Crystals of three elements compared by minimum direct gaps

Calculations with PBEsol+D3(BJ) in Quantum ESPRESSO 7.5 gave the minimum direct gaps of the 10 crystals of three elements in this table. The structures had been relaxed beforehand with a different method, PBEsol. Unlike the other columns, the mean atomic mass comes from the formula, not from the calculations.

| crystal | mean atomic mass (u) | minimum direct gap (eV) |
|---|---|---|
| RbGeI3 (R3m) | 107.8 | 0.3 |
| Zn4TeSe3 (Pmm2) | 78.3 | 0.9 |
| SrGa2As2 (P2_1/c) | 75.4 | 1.2 |
| ZnCd2S3 (Imm2) | 64.4 | 1.2 |
| Mg2Zn3O5 (R3m) | 32.5 | 1.3 |
| KSbS2 (C2/c) | 56.2 | 1.5 |
| Mg8SeS7 (P3m1) | 31.1 | 2.7 |
| CdAl2O4 (spinel) | 32.9 | 2.7 |
| SiGeO4 (P2_1/c) | 27.5 | 3.0 |
| MgGa2O4 (spinel) | 32.5 | 3.3 |

Of these, MgGa2O4 has the largest minimum direct gap (3.3 eV) and RbGeI3 the smallest minimum direct gap (0.3 eV). Crystals with a larger minimum direct gap mostly have a lower mean atomic mass. CdAl2O4 and Mg2Zn3O5 go against it. Although the minimum direct gap of CdAl2O4 (2.7 eV) is larger than that of Mg2Zn3O5 (1.3 eV), its mean atomic mass (32.9 u) is higher than the 32.5 u of Mg2Zn3O5. Those that contain oxygen, 4 in all, average 2.6 eV in minimum direct gap. The remaining crystals average 1.3 eV.